The Poisson's ratio, mean nearest-neighbour distance and Debye temperature shown here were calculated for 12 crystals that contain titanium with UPET at the PET-OMAD-S level.

| crystal | Poisson's ratio | mean nearest-neighbour distance (Å) | elastic Debye temperature (K) |
|---|---|---|---|
| MgTiB4 (Pmmm) | 0.11 | 1.968 | 1126.05 |
| ZrTi2N3 (Immm) | 0.27 | 2.119 | 725.04 |
| Ti4AlGaC2 (P-3m1) | 0.20 | 2.278 | 631.14 |
| Zr2Hf2Ti3N7 (R3m) | 0.26 | 2.181 | 614.03 |
| TiNbAl6 (C2/m) | 0.18 | 2.695 | 610.31 |
| ZrHfTiN3 (P-3m1) | 0.26 | 2.191 | 588.09 |
| TiAlN (I-4m2) | 0.33 | 2.000 | 570.61 |
| Ti2NbN2 (R3m) | 0.32 | 2.105 | 560.11 |
| HfTiSi4 (Amm2) | 0.21 | 2.523 | 518.21 |
| TiMoN (P2_1/c) | 0.31 | 2.021 | 512.77 |
| TiCoCuO4 (Imma) | 0.37 | 1.939 | 490.85 |
| TiVMo (Imma) | 0.37 | 2.653 | 351.63 |

The Debye temperature ranges from 351.63 K for TiVMo to 1126.05 K for MgTiB4. Debye temperature and Poisson's ratio mostly change in opposite directions, with higher Debye temperatures going along with lower Poisson's ratios. Compare ZrTi2N3 and TiNbAl6. With 725.04 K, the Debye temperature of ZrTi2N3 is higher than the 610.31 K of TiNbAl6, yet its Poisson's ratio, 0.27, is higher than 0.18. A further case is TiAlN against HfTiSi4. Although TiAlN has the higher Debye temperature (570.61 K versus 518.21 K), its Poisson's ratio is higher, at 0.33 compared with 0.21 for HfTiSi4.